# Table of density, formation energy, minimum direct gap and mean nearest-neighbour distance for crystals that contain niobium

This table holds density, formation energy, minimum direct gap and mean nearest-neighbour distance for 10 crystals that contain niobium. The values come from PBEsol calculations run in Quantum ESPRESSO 7.5.

```
crystal            structure  density (g/cm³)  formation energy (eV/atom)  minimum direct gap (eV)  mean nearest-neighbour distance (Å)
NbCu3Te3Se               R3m            6.353                      -0.284                     1.38                                 2.48
NbCu3S4                I-42m            4.723                      -0.547                     0.47                                 2.27
Rb3NbO8                I-42m            4.010                      -1.467                     3.00                                 1.86
TaNbAg2O6               Amm2            5.824                      -1.867                     1.51                                 1.95
CsNb2BiO7             P4/mmm            6.282                      -2.290                     2.01                                 2.10
Na2NbVO6               Fm-3m            4.231                      -2.381                     0.57                                 2.04
NaNbO3                  P4mm            4.398                      -2.550                     2.59                                 2.04
KNbO3       cubic perovskite            4.728                      -2.616                     2.18                                 2.16
Nb2O5                   Pbam            3.657                      -2.637                     2.54                                 1.85
KSrZrNbO6              F-43m            5.044                      -3.006                     2.35                                 2.17
```

There is a tendency for the mean nearest-neighbour distance to be larger in crystals whose density is higher. TaNbAg2O6 and NbCu3S4 go against this. The density is 5.824 g/cm³ for TaNbAg2O6 and 4.723 g/cm³ for NbCu3S4, while the mean nearest-neighbour distance is 1.95 Å for TaNbAg2O6 and 2.27 Å for NbCu3S4, so TaNbAg2O6 has the smaller mean nearest-neighbour distance despite its higher density. Keep in mind that these calculations say nothing about whether every crystal here can actually be made. Some exist only on paper.